We calculated lattice parameter a and Poisson's ratio for 9 crystals with the zinc-blende structure with MACE-MPA-0, running MACE. The values follow. The mean atomic mass column follows directly from each formula.

```
crystal  a (Å)  mean atomic mass (u)  Poisson's ratio
CuO      4.527                    40            0.459
RbF      6.277                    52            0.445
HgS      6.010                   116            0.358
MgS      5.707                    28            0.345
InP      5.979                    73            0.318
MgO      4.604                    20            0.304
ZnSe     5.748                    72            0.301
AlSb     6.208                    74            0.298
BeSe     5.219                    44            0.269
```

Of all entries, CuO has the highest Poisson's ratio (0.459) and BeSe the lowest (0.269). Across these crystals, mean atomic mass and Poisson's ratio appear unrelated.